For 12 crystals that contain selenium, we compute the volume per atom, minimum direct gap and density with PBE, using the unnamed plane-wave code, and collect the results in the table below. The column for mean atomic mass needs no calculation, since the formula alone determines it.

```
crystal             volume per atom (Å³)  minimum direct gap (eV)  mean atomic mass (u)  density (g/cm³)
AlGaSeO6 (P-42_1m)                   9.6                      0.6                 30.19              5.2
Zn4SeS3 (P3m1)                      21.0                      1.5                 54.58              4.3
HfSeS (R3m)                         24.9                      0.3                 96.51              6.4
Sn4SeS7 (R3m)                       24.9                      1.0                 64.85              4.3
Zn2TeSe (R3m)                       26.5                      0.5                 84.33              5.3
Mg6TeSe4S (P3m1)                    27.4                      1.5                 51.78              3.1
Pb2SeS (P4mm)                       28.8                      0.4                131.36              7.6
ZnCdTeSe (P3m1)                     29.7                      0.6                 96.09              5.4
Tl3AsSe3 (R3m)                      31.5                      0.9                132.14              7.0
CdPbSe2 (P3m1)                      34.7                      1.5                119.39              5.7
CdHgPb3Se5 (Imm2)                   36.4                      1.0                132.95              6.1
Rb5AgSe3 (P-62m)                    42.6                      1.0                 85.79              3.3
```

Crystals with a higher mean atomic mass tend to have a higher density as well. Compared with AlGaSeO6, Rb5AgSe3 goes against the trend. It has a higher mean atomic mass, 85.79 u instead of 30.19 u, and still its density of 3.3 g/cm³ is lower than the 5.2 g/cm³ of AlGaSeO6.

The larger volume per atom of Rb5AgSe3 accounts for its lower density. It amounts to 42.6 Å³, compared with 9.6 Å³ for AlGaSeO6. Because density is mean atomic mass over volume per atom, this outweighs the heavier atoms of Rb5AgSe3. The same happens with CdHgPb3Se5 and Pb2SeS. CdHgPb3Se5 has the higher mean atomic mass, at 132.95 u compared with 131.36 u for Pb2SeS, but its density is lower, at 6.1 g/cm³ against 7.6 g/cm³. The volume per atom explains the result. It is 36.4 Å³ for CdHgPb3Se5 and 28.8 Å³ for Pb2SeS. Density is mean atomic mass divided by this volume, so the roomier structure of CdHgPb3Se5 makes it the less dense crystal despite its heavier atoms. The mean atomic mass is almost the same for Zn2TeSe (84.33 u) and Rb5AgSe3 (85.79 u). Their densities, 5.3 g/cm³ and 3.3 g/cm³, are clearly different.